Each of the 6 films with (001) faces below was calculated with PBE in PySCF, and the table gives the resulting band gap and ionisation energy. These values rest on structures relaxed earlier with PBEsol.

| crystal | crystal structure | film | band gap (eV) | ionisation energy (eV) |
|---|---|---|---|---|
| CaS(001) | rock salt | 14.1 Å | 2.454 | 4.87 |
| Ge(001) | diamond | 8.5 Å, H-capped | 1.236 | 4.87 |
| RuSe2(001) | Pa-3 | 11.9 Å | 0.472 | 4.93 |
| PbS(001) | rock salt | 14.7 Å | 0.644 | 4.18 |
| CsI(001) | rock salt | 7.6 Å | 4.008 | 5.42 |
| SnS2(001) | Fd-3m | 5.2 Å | 1.183 | 5.75 |

- No crystal here has an ionisation energy above that of SnS2(001), which is 5.75 eV, and none has one below that of PbS(001), which is 4.18 eV.
- Sorted by ionisation energy, the crystals show no clear pattern in their band gaps.
- A similar ionisation energy does not mean a similar band gap: CaS(001) and RuSe2(001) have ionisation energies of 4.87 eV and 4.93 eV but band gaps of 2.454 eV and 0.472 eV.